### Computed values of density, longitudinal speed of sound and density of states at the Fermi level for crystals of two elements

This table contains 7 crystals of two elements together with their density, longitudinal speed of sound and density of states at the Fermi level. None of the values were taken from elsewhere, since I calculated all of them with r2SCAN in the unnamed plane-wave code.

| crystal | density (g/cm³) | longitudinal speed of sound (km/s) | DOS at the Fermi level (states/eV per atom) |
|---|---|---|---|
| TiC (rock salt) | 4.907 | 10.31 | 0.1 |
| Ti3Zn (Cu3Au type) | 5.418 | 5.93 | 1.1 |
| Ti3Ag (Cu3Au type) | 6.154 | 4.72 | 2.1 |
| VN (rock salt) | 6.267 | 9.57 | 0.9 |
| NiSi (Pmmn) | 6.367 | 6.75 | 0.2 |
| ZnTe (rock salt) | 6.817 | 3.74 | 0.5 |
| InBi (Pmmn) | 9.002 | 2.74 | 0.4 |

The density and the longitudinal speed of sound mostly move in opposite directions: when the density is higher, the longitudinal speed of sound is usually lower. For VN and Ti3Zn, the relation is reversed. The density of VN is higher (6.267 g/cm³ against 5.418 g/cm³), but its longitudinal speed of sound is higher (9.57 km/s against 5.93 km/s). The longitudinal speed of sound ranges from 2.74 km/s for InBi to 10.31 km/s for TiC. A similar density does not mean a similar longitudinal speed of sound here. Ti3Ag and VN have densities of 6.154 g/cm³ and 6.267 g/cm³, but longitudinal speeds of sound of 4.72 km/s and 9.57 km/s.